For 7 crystals of space group Imma, the table gives the Fermi velocity and density of states near the Fermi level obtained from PBE calculations in CP2K 2026.2. The mean atomic mass is not a calculated result but follows from the formula.

```
crystal	mean Fermi velocity (×10⁵ m/s)	DOS within 0.2 eV of the Fermi level (states/eV per atom)	mean atomic mass (u)
TiMo	3.33	1.24	71.9
TiW	3.41	1.18	115.9
TaW	5.70	0.69	182.4
FeCo	4.23	0.62	57.4
NbMo	6.98	0.60	94.4
NbW	6.81	0.60	138.4
AlW	5.25	0.57	105.4
```

Among these crystals, NbMo has the highest Fermi velocity, at 6.98 ×10⁵ m/s, while TiMo has the lowest, at 3.33 ×10⁵ m/s. Taken over the whole table, a lower Fermi velocity is mostly found together with a higher density of states near the Fermi level. An exception is NbMo against AlW: NbMo has the higher density of states near the Fermi level of the two (0.60 states/eV per atom against 0.57 states/eV per atom), yet its Fermi velocity of 6.98 ×10⁵ m/s is higher than that of AlW (5.25 ×10⁵ m/s).